### Computed transverse speed of sound and minimum optical phonon frequency for crystals of space group Pmn2_1

The table below gives the transverse speed of sound and minimum optical phonon frequency of 7 crystals of space group Pmn2_1. All values were obtained from MACE-MPA-0 calculations carried out in MACE.

| crystal | transverse speed of sound (km/s) | min. optical phonon at Γ (cm⁻¹) |
|---|---|---|
| CoRuSiGe | 3.28 | 100 |
| MnCo2WP2 | 3.18 | 95 |
| Ti2CoAuGe2 | 2.64 | 67 |
| TiNbSe4 | 2.72 | 60 |
| CuAg2Sn | 1.38 | 58 |
| ZrPtSi2 | 2.22 | 51 |
| Pt2SiGe | 2.05 | 25 |

- Of the crystals considered, CoRuSiGe has the highest minimum optical phonon frequency, at 100 cm⁻¹, whereas Pt2SiGe, at 25 cm⁻¹, has the lowest.
- A higher minimum optical phonon frequency is, on the whole, accompanied by a higher transverse speed of sound.
- The comparison of Ti2CoAuGe2 with TiNbSe4 runs counter to this trend. Although Ti2CoAuGe2 has the higher minimum optical phonon frequency of the two (67 cm⁻¹ against 60 cm⁻¹), its transverse speed of sound is lower (2.64 km/s against 2.72 km/s).
- Of the crystals in the table, 3 contain cobalt. Their mean minimum optical phonon frequency is 87 cm⁻¹, whereas the remaining crystals average 48 cm⁻¹.